Below are 10 films with (110) faces with their work function and surface energy, as calculated in SIESTA 5.4.2 with LDA.

```
crystal       crystal structure    film  work function (eV)  surface energy (J/m²)
Li2ZnGe(110)              F-43m   4.3 Å                3.16                  0.921
Li2InPd(110)              F-43m   4.5 Å                3.57                  1.030
HfTaC2(110)              P4/mmm   9.0 Å                3.67                  2.007
NbP(110)                 I4_1md   5.8 Å                3.85                  2.680
ScInN2(110)              P4/mmm   6.9 Å                4.03                  1.256
MgAu(110)             CsCl type  11.5 Å                4.12                  1.286
ScSb(110)             rock salt  10.2 Å                4.25                  1.339
GeSnSb2(110)              I-42d  11.5 Å                4.31                  0.483
AlNi(110)             CsCl type  10.0 Å                4.80                  2.045
AlPt(110)             CsCl type  13.0 Å                4.82                  1.399
```

There is no clear pattern linking the work function to the surface energy in this table.